I ran PBEsol calculations in VASP for 7 crystals of space group P3m1, and the table collects the resulting volume per atom, formation energy, extinction coefficient at 589 nm and density.

| crystal | volume per atom (Å³) | formation energy (eV/atom) | extinction coefficient at 589 nm | density (g/cm³) |
|---|---|---|---|---|
| Rb2KNb3O9 | 13.207 | -2.60 | 0.00 | 5.3 |
| ZnCuS2 | 18.030 | -0.47 | 0.38 | 4.4 |
| Mg2ZnAs2 | 19.800 | -0.46 | 1.05 | 4.4 |
| Mg2HgAs2 | 21.470 | -0.35 | 2.21 | 6.2 |
| Mg5HgSe2S4 | 24.164 | -1.14 | 0.15 | 3.5 |
| Ba3AsPS8 | 25.162 | -1.22 | 0.11 | 3.9 |
| ZnCuTe2 | 25.967 | -0.16 | 0.32 | 6.1 |

- Of all the crystals in the table, Mg2HgAs2 has the highest extinction coefficient at 589 nm, 2.21. The lowest extinction coefficient at 589 nm, 0.00, belongs to Rb2KNb3O9.
- Crystals with a higher extinction coefficient at 589 nm mostly turn out to have a higher formation energy as well.
- The tendency does not hold for Mg2ZnAs2 compared with ZnCuTe2. Although the extinction coefficient at 589 nm of Mg2ZnAs2 is higher (1.05 against 0.32), its formation energy, -0.46 eV/atom, is lower than the -0.16 eV/atom of ZnCuTe2.
- On average, the extinction coefficient at 589 nm is 1.14 for the 3 crystals that contain magnesium and 0.20 for the rest.